## Calculated surface energy and electron affinity for films with (11-20) faces that contain hydrogen

Calculated values only: surface energy and electron affinity of 7 films with (11-20) faces that contain hydrogen, obtained with VASP at the PBEsol level.

| crystal | crystal structure | film | surface energy (J/m²) | electron affinity (eV) |
|---|---|---|---|---|
| Li2HCl(11-20) | R-3m | 5.0 Å | 0.420 | 1.7 |
| PbHCl(11-20) | P6_3/mmc | 5.9 Å | 0.216 | 3.6 |
| LaAlH6(11-20) | R-3m | 6.4 Å | 0.538 | 3.0 |
| Sr2PH(11-20) | P3m1 | 8.8 Å | 0.606 | 2.0 |
| Ca2HN(11-20) | P-3m1 | 10.4 Å | 1.037 | 1.6 |
| BaPbH6(11-20) | R-3m | 10.9 Å | 0.251 | 4.5 |
| Cd2H2BrClO2(11-20) | P3m1 | 7.4 Å | 0.349 | 4.3 |

The surface energy ranges from 0.216 J/m² for PbHCl(11-20) to 1.037 J/m² for Ca2HN(11-20). The surface energy mostly runs against the electron affinity here, with some exceptions.

Compare LaAlH6(11-20) with Li2HCl(11-20). The electron affinity of LaAlH6(11-20) is 3.0 eV, that of Li2HCl(11-20) 1.7 eV, and yet the surface energy of LaAlH6(11-20) (0.538 J/m²) is higher than that of Li2HCl(11-20) (0.420 J/m²). Mean surface energy: 0.328 J/m² for the 3 crystals that contain chlorine, 0.608 J/m² for all others.